### Calculated lattice parameter c, volume per atom and density of crystals of space group Pbcn

The values below are lattice parameter c, volume per atom and density of 12 crystals of space group Pbcn, computed with PET-MAD-S 1.6 as implemented in UPET. The mean atomic mass requires no calculation beyond the formula itself.

| crystal | c (Å) | volume per atom (Å³) | density (g/cm³) | mean atomic mass (u) |
|---|---|---|---|---|
| SiO2 | 4.48 | 7.7 | 4.3 | 20.0 |
| TaAlO4 | 4.76 | 10.0 | 7.5 | 45.3 |
| GeO2 | 4.77 | 9.1 | 6.3 | 34.9 |
| TiO2 | 4.89 | 10.2 | 4.3 | 26.6 |
| Mo2C | 5.21 | 12.4 | 9.1 | 68.0 |
| HfO2 | 5.22 | 12.2 | 9.5 | 70.2 |
| W2C | 5.23 | 12.5 | 16.9 | 126.6 |
| ZrO2 | 5.24 | 12.5 | 5.5 | 41.1 |
| SnO2 | 5.24 | 11.9 | 7.0 | 50.2 |
| In2O3 | 5.61 | 12.3 | 7.5 | 55.5 |
| Os2Si3 | 5.61 | 14.1 | 11.0 | 92.9 |
| Y2O3 | 5.88 | 14.1 | 5.3 | 45.2 |

The volume per atom generally follows the lattice parameter c: a larger lattice parameter c mostly comes with a larger volume per atom. Against this tendency, SnO2 combines a larger lattice parameter c than Mo2C (5.24 Å against 5.21 Å) with a volume per atom that is smaller (11.9 Å³ against 12.4 Å³). The lattice parameter c ranges from 4.48 Å for SiO2 to 5.88 Å for Y2O3.